This step of the workflow collects the mean nearest-neighbour distance, formation energy, band gap and density of 13 crystals that contain scandium, each calculated with r2SCAN using VASP.

| crystal | mean nearest-neighbour distance (Å) | formation energy (eV/atom) | band gap (eV) | density (g/cm³) |
|---|---|---|---|---|
| ScAlN2 (Pna2_1) | 1.93 | -1.7736 | 3.38 | 3.410 |
| ScTaO4 (C2/m) | 1.94 | -3.4795 | 4.10 | 5.829 |
| Sc2AlGaO6 (R3) | 1.96 | -3.2339 | 4.89 | 4.509 |
| Sc2O3 (R-3c) | 2.07 | -3.8552 | 4.77 | 3.887 |
| Sc4ZnCdO8 (F-43m) | 2.09 | -3.1682 | 3.63 | 4.582 |
| ScGa2InN4 (P2/m) | 2.16 | -0.5883 | 1.28 | 6.863 |
| YSc2AlN4 (I-4m2) | 2.18 | -1.7555 | 0.83 | 4.646 |
| Ba2ScNbO6 (Fm-3m) | 2.20 | -3.4732 | 3.22 | 6.027 |
| Na3ScBr4F2 (I4/mmm) | 2.44 | -2.3644 | 3.98 | 2.239 |
| Sc5Al2P7 (C2/m) | 2.56 | -1.2531 | 0.00 | 3.231 |
| Sc2InP3 (P-6m2) | 2.69 | -0.9905 | 0.00 | 4.129 |
| K3ScCl6 (Fm-3m) | 2.79 | -2.2902 | 4.59 | 1.989 |
| Sc3Al (P6_3/mmc) | 3.06 | -0.2963 | 0.00 | 3.089 |

Across most of the table, the crystals with a larger band gap are the ones with a lower formation energy. One exception is K3ScCl6 compared with Ba2ScNbO6: its band gap is larger, 4.59 eV against 3.22 eV, but its formation energy of -2.2902 eV/atom is higher than the -3.4732 eV/atom of Ba2ScNbO6.